Results for crystals that contain oxygen: shear modulus, Debye temperature and mean nearest-neighbour distance

Using CHGNet 0.3.0 in the chgnet package, we computed the shear modulus, Debye temperature and mean nearest-neighbour distance of 11 crystals that contain oxygen. The table summarizes these results.

```
crystal	shear modulus (GPa)	elastic Debye temperature (K)	mean nearest-neighbour distance (Å)
LiTaO3 (R3c)	64.30	446.06	1.9637
Ba2VFeO6 (P4/mmm)	61.56	449.67	2.1242
Ti2NbVO8 (Immm)	59.41	541.11	1.9824
TiZnNi3SiO8 (R3m)	46.12	461.19	1.8467
Li2TiTeO6 (Pmm2)	45.29	491.22	1.8845
Li2NbVO6 (R3)	44.22	501.55	1.8824
TiWO5 (Pmn2_1)	42.90	394.53	1.8453
WSn3Pb3O12 (R3)	39.41	299.92	2.0937
CdCuO2 (P4/mmm)	35.88	326.81	2.2714
ZnFeNiO4 (Imma)	35.23	387.05	1.9720
ZnCdO2 (Cm)	24.84	280.68	2.0705
```

The shear modulus reaches its maximum of 64.30 GPa for LiTaO3. Its minimum, 24.84 GPa, belongs to ZnCdO2. We observe a positive trend between the Debye temperature and the shear modulus. Exceptions may occur. An exception appears for Li2NbVO6 and LiTaO3. Their Debye temperatures are 501.55 K and 446.06 K, so the Debye temperature of Li2NbVO6 is higher. Their shear moduli are 44.22 GPa and 64.30 GPa, so the shear modulus of Li2NbVO6 is lower. We separate the 3 crystals that contain zinc from the rest. Their mean shear modulus is 35.40 GPa, against 49.12 GPa for the others.